**Calculated density and density of states near the Fermi level across crystals of space group P-6m2 that contain carbon**

Using SIESTA with PBEsol, we calculated the density and density of states near the Fermi level of 9 crystals of space group P-6m2 that contain carbon, and the results are collected in the table. Only the formula is needed for the mean atomic mass, so it is not a result of the calculations.

| crystal | mean atomic mass (u) | density (g/cm³) | DOS within 0.2 eV of the Fermi level (states/eV per atom) |
|---|---|---|---|
| Na2GaBC2 | 25.09 | 3.3 | 0.13 |
| CoBC | 27.25 | 6.0 | 0.99 |
| TaVBe2C2 | 45.66 | 8.9 | 0.46 |
| Co4AsC2Cl | 46.27 | 7.2 | 0.54 |
| Na2TlBC2 | 47.53 | 5.1 | 0.24 |
| Nb2CO | 53.46 | 8.0 | 0.13 |
| TaSiC2 | 58.26 | 8.2 | 0.41 |
| ZrHfC2 | 73.43 | 9.8 | 0.14 |
| W2SiC | 101.94 | 13.6 | 0.33 |

In general, a higher mean atomic mass goes with a higher density in this table. Na2TlBC2 and TaVBe2C2 run against this tendency: Na2TlBC2 has the higher mean atomic mass of the two (47.53 u against 45.66 u), yet its density is lower (5.1 g/cm³ against 8.9 g/cm³). Volume per atom explains why Na2TlBC2 is less dense than TaVBe2C2 although its atoms are heavier: 15.46 Å³ against 8.56 Å³. Density is mean atomic mass divided by this volume.